For 12 crystals that contain carbon, we calculate the minimum direct gap and minimum optical phonon frequency with PBE, running the calculations in the unnamed plane-wave code, and collect the results in the table below. Unlike the other columns, the mean atomic mass needs no calculation beyond the formula itself.

```
crystal,structure,mean atomic mass (u),minimum direct gap (eV),min. optical phonon at Γ (cm⁻¹)
Al2CO,P-6m2,20.5,1.77,295.7
GeSnC14,P-4m2,22.5,1.87,219.0
MgZrSeC,P3m1,51.6,1.18,102.4
SnCO4,P2_1,32.5,1.83,99.8
ZrZnSeC,P3m1,61.9,0.84,74.7
ScGa3C3,P6_3/mmc,41.5,1.51,73.3
ZrC,R3m,51.6,0.77,70.2
TiSiC2,Cm,25.0,1.01,64.4
Ag4GeCS6,Cm,59.0,0.63,20.7
TiC,P6_3mc,29.9,0.48,-58.1
CO2,C222_1,14.7,6.97,-119.7
Ge2CO6,C222,28.1,3.22,-172.3
```

The largest minimum direct gap belongs to CO2 (6.97 eV) and the smallest to TiC (0.48 eV). Crystals with a higher mean atomic mass mostly have a smaller minimum direct gap.

With a mean atomic mass of 51.6 u, MgZrSeC outranks TiC at 29.9 u. Its minimum direct gap, however, comes out larger: 1.18 eV for MgZrSeC against 0.48 eV for TiC. Split the table in two: 4 crystals contain oxygen and average a minimum direct gap of 3.45 eV, and the remaining ones average 1.04 eV.

Negative numbers in the phonon column do not describe real vibrations. They represent imaginary frequencies, which reveal that the structure is unstable in this form.